**Results for change in volume per atom, substitution energy, gap between filled and empty levels and maximum atomic spin moment of iron-doped crystals**

The table lists the change in volume per atom, substitution energy, gap between filled and empty levels and maximum atomic spin moment of 13 iron-doped crystals, as calculated with r2SCAN in VASP.

| crystal | crystal structure | defect | change in volume (%) | substitution energy (eV) | gap between filled and empty levels (eV) | max. spin moment of an atom (μB) |
|---|---|---|---|---|---|---|
| TiSiC2 | P3m1 | Fe-doped, cell of 48 atoms | 0.436 | 2.86 | 0.0 | 3.070 |
| CdTe | zinc blende | Fe-doped, cell of 32 atoms | −1.371 | 1.49 | 0.0 | 3.397 |
| InN | wurtzite | Fe-doped, cell of 36 atoms | −1.506 | 0.60 | 0.0 | 3.882 |
| KAlSiO4 | P6_3 | Fe-doped, cell of 42 atoms | 1.458 | 6.83 | 0.0 | 3.327 |
| AlGa4InP6 | P3m1 | Fe-doped, cell of 36 atoms | 0.087 | 1.53 | 0.1 | 3.560 |
| In2AsP | P3m1 | Fe-doped, cell of 36 atoms | −1.415 | 1.47 | 0.2 | 3.607 |
| CoH4Cl2O2 | C2/m | Fe-doped, cell of 36 atoms | 0.363 | −0.20 | 0.3 | 3.629 |
| AlN | zinc blende | Fe-doped, cell of 54 atoms | 0.423 | 3.61 | 2.0 | 3.857 |
| MnF2 | P4_2/mnm | Fe-doped, cell of 24 atoms | −1.038 | 1.65 | 1.2 | 4.603 |
| Sr2MnO4 | I4/mmm | Fe-doped, cell of 28 atoms | 0.816 | 2.03 | 0.0 | 3.349 |
| GaAs | zinc blende | Fe-doped, cell of 32 atoms | −0.101 | 1.63 | 0.4 | 3.579 |
| Si5SnC6 | P31m | Fe-doped, cell of 36 atoms | 0.800 | 3.57 | 0.0 | 3.304 |
| MnAl2O4 | spinel | Fe-doped, cell of 56 atoms | −0.268 | 1.72 | 0.0 | 4.441 |

Where the change in volume per atom is larger, the substitution energy is mostly higher too. Against the trend, a larger change in volume per atom is found for Fe-doped CoH4Cl2O2 than for Fe-doped MnF2 (0.363 % and −1.038 %), whereas the substitution energy of Fe-doped CoH4Cl2O2 is lower: −0.20 eV, compared with 1.65 eV. The smallest change in volume per atom was calculated for Fe-doped InN and the largest for Fe-doped KAlSiO4, with values of −1.506 % and 1.458 % respectively. The mean change in volume per atom is 0.898 % for the 3 crystals that contain silicon and −0.401 % for all others. The defects are taken as neutral, and their energies refer to atoms exchanged with the pure elements.